The table lists the lattice parameter a, lattice parameter b and density of 7 crystals of space group Fmm2 that contain phosphorus, calculated with r2SCAN in VASP.

\begin{tabular}{lrrr}
\hline
crystal & a (Å) & b (Å) & density (g/cm³) \\
\hline
In2CdSnAs2P2 & 8.51 & 8.5151 & 5.2 \\
AlGaIn2As2P2 & 8.13 & 8.1829 & 4.6 \\
Al2GaIn5Sb2P6 & 8.32 & 8.3589 & 4.6 \\
Be6BiAsP2 & 7.33 & 7.5513 & 4.4 \\
Al2Ga5InSb2P6 & 8.04 & 8.0421 & 4.3 \\
Al8SbAs4PN2 & 7.64 & 7.6666 & 3.8 \\
Na4P3C4N & 8.40 & 10.8071 & 1.6 \\
\hline
\end{tabular}

The lattice parameter a is largest for In2CdSnAs2P2, with 8.51 Å, and smallest for Be6BiAsP2, with 7.33 Å. The lattice parameter b and the lattice parameter a tend to rise together in this table.

Na4P3C4N has a larger lattice parameter b than In2CdSnAs2P2 (10.8071 Å against 8.5151 Å), yet its lattice parameter a is smaller, at 8.40 Å against 8.51 Å. The mean lattice parameter a is 8.25 Å for the 4 crystals that contain indium and 7.79 Å for all other crystals in the table.